Calculated effective hole mass, effective electron mass and lattice parameter b of crystals of space group Cmm2 that contain sulfur

Calculations with r2SCAN in GPAW 26.7.0 supplied the effective hole mass, effective electron mass and lattice parameter b shown below for 8 crystals of space group Cmm2 that contain sulfur. Unlike the other columns, the mean atomic mass comes from the formula rather than from the calculations.

| crystal | hole mass (mₑ) | mean atomic mass (u) | electron mass (mₑ) | b (Å) |
|---|---|---|---|---|
| Zn3CdTe2S2 | 0.29 | 78.48 | 0.1 | 8.355 |
| Zn3CdSe2S2 | 0.36 | 66.33 | 0.2 | 7.997 |
| ZnIn2Se2S2 | 0.40 | 73.87 | 0.2 | 8.155 |
| MgZn3Se2S2 | 0.40 | 55.31 | 0.2 | 7.929 |
| Zn3SnSe2S2 | 0.66 | 67.11 | 0.3 | 9.100 |
| Zn3PbSe2S2 | 0.77 | 78.18 | 0.3 | 9.062 |
| NbCu3S2O2 | 1.13 | 47.46 | 0.5 | 7.816 |
| NbCu3Te2S2 | 0.47 | 75.36 | 1.0 | 8.285 |

No crystal in the table exceeds the lattice parameter b of Zn3SnSe2S2, which is 9.100 Å, and none falls below that of NbCu3S2O2, which is 7.816 Å. On the whole, the mean atomic mass is higher where the lattice parameter b is larger. Compared with Zn3CdTe2S2, Zn3SnSe2S2 has the larger lattice parameter b (9.100 Å against 8.355 Å) and yet the lower mean atomic mass (67.11 u against 78.48 u).